# Computed band gap and electron affinity for a set of films with (10-11) faces

This entry collects band gap and electron affinity for 13 films with (10-11) faces. The values come from HSE06 calculations carried out in the unnamed code.

| crystal | crystal structure | film | band gap (eV) | electron affinity (eV) |
|---|---|---|---|---|
| GeO2(10-11) | P3_121 | 10.3 Å | 2.42 | 6.176 |
| CoAs2O6(10-11) | P-31m | 6.1 Å | 3.77 | 4.647 |
| ZnGeO3(10-11) | R-3 | 4.1 Å | 3.90 | 3.502 |
| ZrGe2O6(10-11) | P-31m | 12.4 Å | 5.02 | 3.220 |
| Si(10-11) | P6_3/mmc | 4.4 Å, H-capped | 2.44 | 3.087 |
| MgZn2N2(10-11) | P-3m1 | 7.7 Å | 1.44 | 2.984 |
| TiZnO3(10-11) | R-3 | 4.2 Å | 4.70 | 2.475 |
| Sc6TeO12(10-11) | R-3 | 11.8 Å | 4.73 | 2.454 |
| Hf2CN4(10-11) | P-3m1 | 8.5 Å | 3.95 | 2.276 |
| CaSnO3(10-11) | R-3 | 9.1 Å | 3.80 | 2.224 |
| SrTa2O6(10-11) | P-31m | 10.4 Å | 5.99 | 2.177 |
| SrMg2As2(10-11) | P-3m1 | 13.5 Å | 2.06 | 2.098 |
| MgGeO3(10-11) | R-3 | 4.1 Å | 4.45 | 1.943 |

In this table there is no clear relation between the band gap and the electron affinity. Crystals that contain oxygen, of which there are 9, have a mean band gap of 4.31 eV. The rest average 2.47 eV.